**Computed formation energy and lattice parameter a of crystals with the rock-salt structure**

Below are formation energy and lattice parameter a of 11 crystals with the rock-salt structure, calculated with SCAN using VASP.

| crystal | formation energy (eV/atom) | a (Å) |
|---|---|---|
| YSe | -1.98 | 5.75 |
| GeSe | -0.18 | 5.62 |
| ZrAs | -1.22 | 5.44 |
| TiGe | -0.57 | 5.13 |
| TiSi | -0.45 | 5.08 |
| AlP | -0.39 | 5.03 |
| RuSi | 0.08 | 4.82 |
| InN | 0.08 | 4.65 |
| ZrN | -2.00 | 4.58 |
| NbN | -0.98 | 4.41 |
| TiC | -1.03 | 4.32 |

No clear trend links lattice parameter a to formation energy in this set. In TiC -1.03 eV/atom, TiSi -0.45 eV/atom, TiGe -0.57 eV/atom, only one element changes, going down a group, but the formation energy shows no steady direction.